**Table of band gap and volume per atom for crystals that contain sulfur**

The table below gives the band gap and volume per atom of 6 crystals that contain sulfur, calculated with r2SCAN in GPAW.

\begin{tabular}{lrr}
\hline
crystal & band gap (eV) & volume per atom (Å³) \\
\hline
TiS2 (CdI2 type) & 0.1 & 19.14 \\
PtS (P4\_2/mmc) & 0.7 & 18.67 \\
CrSBr (Pmmn) & 1.0 & 23.55 \\
MoSeS (P-3m1) & 1.1 & 20.79 \\
K2S (antifluorite) & 2.8 & 33.96 \\
MgS (wurtzite) & 4.1 & 22.67 \\
\hline
\end{tabular}

At 4.1 eV, the band gap of MgS is the largest in the table. That of TiS2, at 0.1 eV, is the smallest. The volume per atom and the band gap tend to rise together: crystals with a larger volume per atom mostly show a larger band gap. This does not hold for TiS2 and PtS. The volume per atom of TiS2 is larger, at 19.14 Å³ against 18.67 Å³, but its band gap is smaller, at 0.1 eV against 0.7 eV.